### Films that contain nitrogen: work function and density of states near the Fermi level

For 10 films that contain nitrogen, we calculated work function and density of states near the Fermi level with r2SCAN+rVV10, using VASP 6.6.1. The results are given in the following table. The crystal structures used here had been relaxed beforehand with PBE.

| crystal | crystal structure | film | work function (eV) | DOS within 0.2 eV of the Fermi level (states/eV per atom) |
|---|---|---|---|---|
| ZrTi5N6(010) | C2/m | 4.6 Å | 3.35 | 0.456 |
| WN(11-20) | WC type | 8.6 Å | 4.64 | 0.454 |
| ZrHf2CN2(10-10) | P-3m1 | 5.6 Å | 3.99 | 0.422 |
| Zr2TiN3(001) | I4/mmm | 6.8 Å | 2.06 | 0.422 |
| TaW2CN2(010) | Amm2 | 8.8 Å | 4.84 | 0.405 |
| Nb2CN(100) | C2/m | 20.0 Å | 3.49 | 0.359 |
| HfTi2N3(110) | I4/mmm | 6.5 Å | 2.54 | 0.352 |
| Ba4Ca6N5(11-20) | – | 9 Å, Ba at the surface | 2.25 | 0.333 |
| TaNb2N3(10-10) | P-62m | 13.4 Å | 4.08 | 0.293 |
| B2AsN(010) | C2/m | 3.9 Å | 4.96 | 0.212 |

Of all entries, B2AsN(010) shows the lowest density of states near the Fermi level, 0.212 states/eV per atom, and ZrTi5N6(010) the highest, 0.456 states/eV per atom. The work function does not follow the density of states near the Fermi level in any evident way for this set of crystals. Averaged over the 3 crystals that contain zirconium, the density of states near the Fermi level is 0.433 states/eV per atom. For the remaining crystals the average is 0.344 states/eV per atom. Although ZrTi5N6(010) and WN(11-20) are very close in density of states near the Fermi level, at 0.456 states/eV per atom and 0.454 states/eV per atom, their values of the work function, 3.35 eV and 4.64 eV, are clearly apart.